Below are band gap and electron affinity for 9 films that contain antimony. Every value comes from HSE03 calculations done in VASP. Structures were relaxed beforehand with r2SCAN.

| crystal | crystal structure | film | band gap (eV) | electron affinity (eV) |
|---|---|---|---|---|
| GaIn2SbAs2(100) | Imm2 | 4.3 Å | 1.91 | 3.42 |
| Ga5Sb2As2P(11-20) | R3m | 4.1 Å | 1.83 | 3.61 |
| InSb(110) | zinc blende | 4.6 Å | 1.51 | 3.58 |
| ZnSnSb2(110) | I-42d | 4.5 Å | 0.88 | 4.20 |
| In5Sb3P2(100) | Imm2 | 6.6 Å | 0.77 | 4.36 |
| BSb(110) | zinc blende | 7.4 Å | 0.72 | 4.36 |
| GaIn2Sb3(010) | Imm2 | 6.8 Å | 0.46 | 4.30 |
| Ga3Sb2As(100) | I-4m2 | 6.3 Å | 0.41 | 4.49 |
| Al2InSb3(010) | Imm2 | 6.7 Å | 0.38 | 4.69 |

Sorting by band gap roughly reverses the order by electron affinity, with a larger band gap usually meaning a smaller electron affinity. Compared with GaIn2Sb3(010), In5Sb3P2(100) has a larger band gap, 0.77 eV against 0.46 eV, and nevertheless a larger electron affinity, 4.36 eV against 4.30 eV. Mean electron affinity: 3.84 eV for the 3 crystals that contain arsenic, 4.25 eV for all others. At the top of the range sits Al2InSb3(010), with an electron affinity of 4.69 eV. GaIn2SbAs2(100) is at the bottom with 3.42 eV.